### Calculated volume per atom and density of states at the Fermi level for crystals of four elements

We calculated the volume per atom and density of states at the Fermi level of 16 crystals of four elements with PBE, using VASP 6.6.1, and collected the results in the table below.

| crystal | structure | volume per atom (Å³) | DOS at the Fermi level (states/eV per atom) |
|---|---|---|---|
| CoNi2Cu3P3 | Amm2 | 11.899 | 0.524 |
| Sr2TiRuO6 | I4/m | 12.299 | 0.228 |
| MgCoGe2N4 | Cm | 13.460 | 0.614 |
| Co2PdPtSi4 | Pm | 13.491 | 0.236 |
| Sr2NbPbO6 | P4/mmm | 15.191 | 0.087 |
| LiMg2In2Ni3 | P-4m2 | 15.378 | 0.487 |
| Ti3W3SiGe2 | P-62m | 15.639 | 0.885 |
| Hf4Al2CO | P-3m1 | 16.155 | 0.436 |
| Zn2FeRu3Pb2 | I4mm | 16.287 | 0.883 |
| GaInAsN | R3m | 19.684 | 0.123 |
| LaInPtSi2 | Pmm2 | 20.607 | 0.376 |
| Au4SiPbP4 | Amm2 | 20.753 | 0.265 |
| ZnSiAsP | R3m | 20.976 | 0.275 |
| Au4SnPbP4 | Amm2 | 21.328 | 0.345 |
| ZnSiBiP | R3m | 25.157 | 0.666 |
| Cs2ZrI2F4 | P4/mmm | 29.112 | 0.512 |

The highest density of states at the Fermi level in the table was found for Ti3W3SiGe2, at 0.885 states/eV per atom, and the lowest for Sr2NbPbO6, at 0.087 states/eV per atom. We found no systematic connection between the density of states at the Fermi level and the volume per atom here. The mean density of states at the Fermi level was 0.250 states/eV per atom among the 3 crystals that contain oxygen and 0.476 states/eV per atom among the others.

Volumes from PBE tend to exceed measured ones slightly, so the densities obtained were likely somewhat underestimated.